## Comparing formation energy and volume per atom across crystals of space group Imm2

For 10 crystals of space group Imm2, we compute the formation energy and volume per atom with PBE, using GPAW, and collect the results in the table below.

| crystal | formation energy (eV/atom) | volume per atom (Å³) |
|---|---|---|
| Si7Ge3 | 0.02 | 21.4 |
| AlGa2As3 | -0.39 | 23.9 |
| CaHfAl2O6 | -3.04 | 10.3 |
| Sc2GeTe2S2 | -1.02 | 25.2 |
| Zn2BeTeS2 | -0.66 | 20.9 |
| BaSrTi2O6 | -3.09 | 12.9 |
| WSi2C3 | 0.27 | 11.4 |
| GeAs2Te3S | 0.08 | 27.6 |
| SiGe9 | 0.01 | 23.6 |
| NaInCuS3 | -0.38 | 20.3 |

In this table, the volume per atom and the formation energy show no clear relation. Averaged over the 3 crystals that contain silicon, the formation energy is 0.10 eV/atom. For the remaining crystals, the mean is -1.21 eV/atom.